Longitudinal speed of sound, density, lattice parameter a and density of states near the Fermi level for a set of crystals of the CsCl type

The table below lists the longitudinal speed of sound, density, lattice parameter a and density of states near the Fermi level of 6 crystals of the CsCl type, all calculated with vdW-DF-C09 in SIESTA.

| crystal | longitudinal speed of sound (km/s) | density (g/cm³) | a (Å) | DOS within 0.2 eV of the Fermi level (states/eV per atom) |
|---|---|---|---|---|
| WMo | 5.8 | 14.85 | 3.1512 | 0.5 |
| MgAg | 4.5 | 6.18 | 3.2876 | 0.3 |
| LaZn | 3.9 | 6.82 | 3.6780 | 1.0 |
| LaAg | 3.3 | 7.97 | 3.7190 | 1.1 |
| LaCu | 3.1 | 7.51 | 3.5513 | 1.0 |
| LaAu | 3.1 | 11.17 | 3.6828 | 0.9 |

If you plot the longitudinal speed of sound against the lattice parameter a, most points follow a falling trend, so a larger lattice parameter a usually means a lower longitudinal speed of sound. Contrary to this tendency, LaAg has a larger lattice parameter a than LaCu (3.7190 Å against 3.5513 Å), while its longitudinal speed of sound is higher (3.3 km/s against 3.1 km/s). The series LaCu 3.1 km/s, LaAg 3.3 km/s, LaAu 3.1 km/s shows that moving one element down its group does not shift the longitudinal speed of sound consistently in one direction.